The table below lists the maximum zone-centre phonon frequency without LO shift and transverse speed of sound I have calculated so far for 6 crystals that contain selenium, using PET-MAD-S 1.6 in UPET.

```
crystal,structure,"max. phonon at Γ, no LO shift (cm⁻¹)",transverse speed of sound (km/s)
MgCd7Se2S6,P3m1,368.8,1.822
In2Ag2SeS3,C2,307.7,1.473
Mg2Zn2TeSe3,Cm,304.6,2.191
MgCdHgSe3,P3m1,295.3,1.656
Zn7Te5SeS,Cm,287.5,2.197
CdPb3Te2Se2,R3m,147.2,1.456
```

I see no clear relation between maximum zone-centre phonon frequency without LO shift and transverse speed of sound in this table. Averaged over the 3 crystals that contain cadmium, the transverse speed of sound is 1.645 km/s. For the rest it is 1.954 km/s.